Calculations with PET-OMAD-S in UPET 0.3.1 gave the Grüneisen parameter and bulk modulus for 15 crystals of three elements, which are tabulated below.

| crystal | structure | Grüneisen parameter at 300 K | bulk modulus (GPa) |
|---|---|---|---|
| Sc3AuRh2 | P-3m1 | 2.1 | 128.7 |
| Zn2CdO3 | I-4m2 | 0.5 | 128.7 |
| LaScO3 | P-6m2 | 2.4 | 124.7 |
| ZnBe3Te4 | P-43m | 0.8 | 55.4 |
| LaY3S4 | Pm-3m | 1.9 | 93.0 |
| In4SbAs3 | I-42m | 0.7 | 50.9 |
| CdPb3Te4 | R-3m | 2.2 | 42.6 |
| SrAl2Si2 | P-3m1 | 1.1 | 57.5 |
| In2SbP | P3m1 | 0.6 | 50.0 |
| YNbO4 | C2/c | 1.5 | 149.9 |
| Cs3RbF4 | Pm-3m | 1.8 | 24.3 |
| Zn2TeSe | P-4m2 | 0.8 | 55.0 |
| MgInNi2 | Heusler | 2.0 | 114.4 |
| Mg3CdO4 | Pm-3m | 1.9 | 153.2 |
| CaRh2P2 | I4/mmm | 2.0 | 140.2 |

The Grüneisen parameter ranged from 0.5 for Zn2CdO3 to 2.4 for LaScO3. The bulk modulus and the Grüneisen parameter did not follow each other in any evident way. The 3 crystals that contain zinc had a mean Grüneisen parameter of 0.7, compared with 1.7 for the others.